### Results for crystals of space group Pm that contain phosphorus: density, band gap and lattice parameter a

This section reports calculated values of the density, band gap and lattice parameter a for 7 crystals of space group Pm that contain phosphorus. All calculations were carried out in CP2K 2026.2 at the PBEsol level.

```
crystal,density (g/cm³),band gap (eV),a (Å)
Al4PN3,2.98,0.410,5.30
Al3GaPN3,3.62,0.218,5.38
Al3GaAs3P,3.72,1.150,6.57
Al3GaSb3P,4.16,0.247,6.98
Al2Ga2PN3,4.24,0.000,5.41
Ga4SbAs2P,5.04,0.000,7.06
In4SbAs2P,5.33,0.000,7.58
```

For the rest of the table the mean band gap is 0.444 eV, whereas for the 3 crystals that contain antimony it is 0.082 eV. In general, the density is lower where the band gap is larger. Against this tendency, Al3GaAs3P has a larger band gap than Al4PN3 (1.150 eV and 0.410 eV) but a higher density (3.72 g/cm³ and 2.98 g/cm³).